Calculated bulk modulus, elastic constant C44 and maximum zone-centre phonon frequency without LO shift of crystals that contain magnesium

The table lists the bulk modulus, elastic constant C44 and maximum zone-centre phonon frequency without LO shift of 16 crystals that contain magnesium, as calculated with SevenNet-l3i5 in SevenNet.

\begin{tabular}{lrrr}
\hline
crystal & bulk modulus (GPa) & C44 (GPa) & max. phonon at Γ, no LO shift (cm⁻¹) \\
\hline
MgHgGeSnO6 (R3) & 127.0 & 31 & 612 \\
Mg2Zn3TeSe4 (R3m) & 46.6 & 15 & 297 \\
Mg2Pt3O8 (R-3m) & 117.5 & 9 & 626 \\
Mg6WTeO12 (R-3) & 122.6 & 68 & 805 \\
MgCd5Se3S3 (P3m1) & 48.9 & 13 & 285 \\
Ba2MgTeO6 (Fm-3m) & 105.9 & 88 & 682 \\
Mg2ZnCdO4 (P4mm) & 129.1 & 58 & 542 \\
Mg3CuS4 (P-6m2) & 61.2 & 23 & 339 \\
MgZn2CdTe4 (P3m1) & 37.9 & 13 & 245 \\
MgSnAs2 (R3m) & 42.7 & 11 & 272 \\
MgZn2Se3 (I-4m2) & 50.8 & 24 & 295 \\
Mg5TeS4 (I4/m) & 65.6 & 38 & 299 \\
Ca2MgTeO6 (Fm-3m) & 128.5 & 74 & 822 \\
RbKMg2F6 (Fm-3m) & 64.6 & 44 & 452 \\
MgAu4Ge (P-6m2) & 99.2 & 2 & 237 \\
MgZrAlRu (F-43m) & 117.8 & 32 & 315 \\
\hline
\end{tabular}

Of the listed crystals, Ba2MgTeO6 has the highest elastic constant C44, at 88 GPa, and MgAu4Ge the lowest, at 2 GPa. In general, the elastic constant C44 is higher where the maximum zone-centre phonon frequency without LO shift is higher. Not all crystals follow this pattern. For Mg2Pt3O8, the maximum zone-centre phonon frequency without LO shift is 626 cm⁻¹ and thus higher than the 295 cm⁻¹ of MgZn2Se3, while the elastic constant C44 of Mg2Pt3O8 (9 GPa) is lower than that of MgZn2Se3 (24 GPa).